# Crystals of three elements, calculated band gaps

Below are calculated values of the band gaps for 8 crystals of three elements. The method throughout was SCAN, run in GPAW. Before these calculations, all structures were relaxed with r2SCAN. Unlike the other columns, the mean atomic mass is not a computed quantity but follows from the formula.

```
crystal	structure	band gap (eV)	mean atomic mass (u)
AlBSb2	R3m	0.00	70.33
CsAlS2	C2/c	4.05	56.00
Ga8As5P3	Amm2	1.30	64.08
WMoO6	P4mm	0.51	46.97
In4Cu7Au	P-3m1	0.00	91.76
HfGe3O8	P2/m	2.10	43.70
SrSbP	P4/nmm	0.00	80.12
GaInAs2	R3m	0.00	83.60
```

There is a general tendency in the table for a higher mean atomic mass to go with a smaller band gap, although it does not hold for every pair. Compare CsAlS2 and WMoO6. Although CsAlS2 has the higher mean atomic mass (56.00 u, with 46.97 u for WMoO6), its band gap is larger, at 4.05 eV against 0.51 eV.